The following table holds volume per atom and density of 16 crystals with the fluorite structure, as computed with PBE in the unnamed plane-wave code. We take the mean atomic mass from the formula, not from the calculations.

| crystal | volume per atom (Å³) | density (g/cm³) | mean atomic mass (u) |
|---|---|---|---|
| HfPt2 | 20.42 | 15.4 | 189.55 |
| YTl2 | 32.20 | 8.6 | 165.89 |
| HfBr2 | 24.46 | 7.7 | 112.77 |
| AsTe2 | 29.81 | 6.1 | 110.04 |
| SiTe2 | 27.94 | 5.6 | 94.43 |
| WS2 | 18.14 | 7.6 | 82.65 |
| HfSi2 | 20.45 | 6.3 | 78.22 |
| CsP2 | 34.67 | 3.1 | 64.95 |
| SiSe2 | 21.53 | 4.8 | 62.01 |
| FeNi2 | 13.22 | 7.3 | 57.74 |
| AlGa2 | 20.22 | 4.6 | 55.48 |
| CdH2 | 11.05 | 5.7 | 38.14 |
| NiN2 | 8.43 | 5.7 | 28.90 |
| LiCl2 | 20.86 | 2.1 | 25.95 |
| GaH2 | 9.29 | 4.3 | 23.91 |
| BeH2 | 5.14 | 1.2 | 3.68 |

For the volume per atom, CsP2 leads the table with 34.67 Å³, and BeH2 comes last with 5.14 Å³. The table shows the mean atomic mass mostly following the volume per atom: larger volume per atom, higher mean atomic mass. CsP2 and HfPt2 do not fit the tendency. With the larger volume per atom (34.67 Å³ against 20.42 Å³), CsP2 still has the lower mean atomic mass (64.95 u against 189.55 u). For the 3 entries that contain hydrogen, the mean volume per atom comes to 8.49 Å³. The other entries give 22.49 Å³.